### The Poisson's ratio and minimum optical phonon frequency of crystals of space group R3m

For 10 crystals of space group R3m, the Poisson's ratio and minimum optical phonon frequency come from calculations with PET-OMAD-S in UPET. The table collects them.

\begin{tabular}{lrr}
\hline
crystal & Poisson's ratio & min. optical phonon at Γ (cm⁻¹) \\
\hline
Hf2Ti2CN3 & 0.2327 & 94.43 \\
AlBSbP & 0.2495 & 98.56 \\
YSc2In2N5 & 0.2603 & 82.29 \\
GaAlAs2 & 0.2631 & 60.57 \\
Al4Ga3As2P5 & 0.2696 & 41.65 \\
Al4Sb3As & 0.2715 & 42.33 \\
Al4TeSeC2 & 0.2836 & 23.57 \\
Ta5Nb3C8 & 0.2852 & 54.17 \\
In4SbAs2P & 0.3029 & 31.11 \\
ZnCuSe2 & 0.3922 & 51.87 \\
\hline
\end{tabular}

Of all crystals in the table, ZnCuSe2 has the highest Poisson's ratio and Hf2Ti2CN3 the lowest. In general, a higher Poisson's ratio goes with a lower minimum optical phonon frequency. An exception to the trend: Ta5Nb3C8 has a higher Poisson's ratio than Al4Ga3As2P5 (0.2852 against 0.2696), but a higher minimum optical phonon frequency (54.17 cm⁻¹ against 41.65 cm⁻¹). ZnCuSe2 and Al4TeSeC2 form one more exception. The Poisson's ratio is higher for ZnCuSe2 (0.3922) than for Al4TeSeC2 (0.2836). The minimum optical phonon frequency, however, is higher for ZnCuSe2. It is 51.87 cm⁻¹, compared with 23.57 cm⁻¹ for Al4TeSeC2. The Poisson's ratio of Al4TeSeC2 is 0.2836, close to the 0.2852 of Ta5Nb3C8. The minimum optical phonon frequency, however, is 23.57 cm⁻¹ for Al4TeSeC2 and 54.17 cm⁻¹ for Ta5Nb3C8.